Volume per atom, bulk modulus and transverse speed of sound in a set of crystals that contain manganese

In this example we look at 10 crystals that contain manganese. For each of them the table gives the volume per atom, bulk modulus and transverse speed of sound, all calculated with MACE-MPA-0 using MACE 0.3.16.

```
crystal       structure  volume per atom (Å³)  bulk modulus (GPa)  transverse speed of sound (km/s)
MnPtBi         P4_2/mmc                 22.12                86.0                               1.5
Y2MnCo2Ni          Pmma                 15.82                99.7                               2.2
MnFePt6          I4/mmm                 15.09               244.2                               2.3
MnRhP4             P2/m                 13.96               173.2                               4.4
MnFeNiPt           P4mm                 13.49               178.1                               2.7
MnFe2Ni7Pt2        Pmmm                 12.21               208.1                               3.1
MnFe2Ni5           C222                 11.46               170.1                               3.3
MnFe2              C2/m                 10.66               127.8                               3.2
MnCoNi2B2          Fmm2                  8.83               196.2                               3.7
MnCo2Ni4PtB8         Cm                  8.30               242.4                               3.2
```

Of all the crystals listed, MnPtBi has the largest volume per atom (22.12 Å³) and MnCo2Ni4PtB8 the smallest (8.30 Å³). In most cases, the crystal with the larger volume per atom of a pair is also the one whose transverse speed of sound is lower, so one property tends to fall as the other rises. An exception can be found in MnRhP4 and MnFe2. With 13.96 Å³, MnRhP4 has a larger volume per atom than MnFe2 with 10.66 Å³, yet its transverse speed of sound (4.4 km/s) is higher than the transverse speed of sound of MnFe2 (3.2 km/s). Among the crystals listed, 6 contain nickel. Their volume per atom averages 11.69 Å³, compared with 15.46 Å³ for the others.